Calculations with r2SCAN in the unnamed code supply the substitution energy, density of states near the Fermi level and distance to the site's neighbours of the 6 point defects in crystals that contain aluminium gathered in the following table.

| crystal | crystal structure | defect | substitution energy (eV) | DOS within 0.4 eV of the Fermi level (states/eV per atom) | mean distance to neighbours (Å) |
|---|---|---|---|---|---|
| NbAlRu2 | Heusler | Fe-doped, cell of 32 atoms | 1.25 | 0.07 | 2.6306 |
| AlGa2PN2 | P3m1 | O-doped, cell of 36 atoms | −0.83 | 0.08 | 2.0813 |
| TiAl6W | P4/mmm | V-doped, cell of 32 atoms | −0.73 | 0.25 | 2.7619 |
| Ti2AlN | P6_3/mmc | P-doped, cell of 32 atoms | 3.57 | 0.43 | 2.2521 |
| TiAlCu2 | Heusler | Zn-doped, cell of 32 atoms | 0.44 | 0.40 | 2.5898 |
| MgAl2Cu | Cmcm | Li-doped, cell of 48 atoms | −0.06 | 0.25 | 2.9708 |

With 2.9708 Å, Li-doped MgAl2Cu has the largest distance to the site's neighbours in the table, and O-doped AlGa2PN2 has the smallest, at 2.0813 Å. In this table the distance to the site's neighbours and the density of states near the Fermi level show no clear relation.